For 13 crystals that contain caesium, the volume per atom and band gap were computed with VASP using r2SCAN. The values are collected in the table below. The mean atomic mass is not a calculated result. It follows directly from the chemical formula.

```
crystal               volume per atom (Å³)  mean atomic mass (u)  band gap (eV)
CsCl (CsCl type)                      35.6                  84.2           5.91
CsCl (rock salt)                      43.0                  84.2           5.47
CsI (rock salt)                       59.6                 129.9           4.44
Cs3Sc2Br9 (P6_3/mmc)                  36.2                  86.3           3.37
CsMgBiO3 (R3m)                        23.4                  69.0           3.36
CsH (CsCl type)                       27.8                  67.0           3.15
Cs3Tl2Cl9 (R-3c)                      32.0                  80.5           2.63
CsC (CsCl type)                       32.7                  72.5           1.28
CsTe2O6 (Fd-3m)                       15.7                  53.8           0.16
Cs3Al (Cu3Au type)                    63.0                 106.4           0.00
CsAl2 (cubic Laves)                   29.6                  62.3           0.00
CsTi3 (P6_3/mmc)                      39.6                  69.1           0.00
Cs4Zn (Pm-3m)                         91.3                 119.4           0.00
```

No clear relation between band gap and mean atomic mass emerges from this table. The 3 crystals that contain chlorine have a mean band gap of 4.67 eV, compared with 1.58 eV for the rest.